Table of electron affinity and band gap, films with (100) faces

This table covers 9 films with (100) faces. The columns give electron affinity and band gap, calculated with PBEsol in PySCF 2.15.1.

| crystal | crystal structure | film | electron affinity (eV) | band gap (eV) |
|---|---|---|---|---|
| Al5SbAs4(100) | I-4m2 | 4.1 Å | 3.650 | 1.3 |
| RbAuS(100) | – | 10 Å, Au at the surface | 2.373 | 1.8 |
| CdPbS2(100) | Pmn2_1 | 7.7 Å | 3.575 | 1.6 |
| Ag2Se(100) | Cmcm | 6.9 Å | 4.094 | 1.1 |
| PbBr2(100) | rutile | 17.6 Å | 4.065 | 2.6 |
| Ba5P4(100) | Pnma | 8.3 Å | 1.437 | 0.6 |
| Al3Sb2P(100) | Cmc2_1 | 12.5 Å | 3.950 | 1.1 |
| SiGeSn(100) | C2/m | 6.2 Å, H-capped | 3.476 | 1.0 |
| Ge2Sb2Te5(100) | P-1 | 10.2 Å | 4.377 | 0.1 |

Ge2Sb2Te5(100) has the largest electron affinity in the table, 4.377 eV. The smallest electron affinity belongs to Ba5P4(100), with 1.437 eV. The electron affinity varies without clear relation to the band gap. For the 3 crystals that contain antimony, the electron affinity averages 3.992 eV. For the remaining crystals it averages 3.170 eV.